Using optB86b-vdW calculations run in VASP, the densities of states near the Fermi level were determined for 13 crystals that contain hafnium. The results are shown below. All structures entering these calculations had previously been relaxed with PBE. Unlike the other columns, the mean atomic mass does not come from the calculations. It is fixed by the formula of each crystal.

```
crystal             mean atomic mass (u)  DOS within 0.2 eV of the Fermi level (states/eV per atom)
Zr4HfCN4 (R3m)                     61.14                                                       0.32
HfRh3 (Cu3Au type)                121.81                                                       0.90
HfTiWN3 (P3m1)                     75.37                                                       0.49
HfTa2O6 (P-3m1)                    70.71                                                       0.33
HfV2O6 (P-3m1)                     41.82                                                       0.58
HfMo (Cmmm)                       137.22                                                       1.06
HfNbPb2O6 (P4/mmm)                 78.18                                                       0.39
Hf7Nb2 (P-6m2)                    159.47                                                       1.02
HfTiSi2Ge2 (C2)                    71.30                                                       0.35
Zr3Hf2N5 (R-3m)                    70.07                                                       0.34
HfTiTaN3 (P3m1)                    74.89                                                       0.40
YHfCoNi (Pmc2_1)                   96.26                                                       0.78
HfTiRuN3 (P3m1)                    61.57                                                       0.44
```

The mean atomic mass and the density of states near the Fermi level broadly rise together. Where the mean atomic mass is higher, the density of states near the Fermi level is usually higher too. Comparing HfTiSi2Ge2 with HfV2O6 shows a departure from the tendency: HfTiSi2Ge2 has the higher mean atomic mass (71.30 u versus 41.82 u) but the lower density of states near the Fermi level (0.35 states/eV per atom versus 0.58 states/eV per atom). Averaged over the 5 crystals that contain nitrogen, the density of states near the Fermi level is 0.40 states/eV per atom, compared with 0.68 states/eV per atom for the others.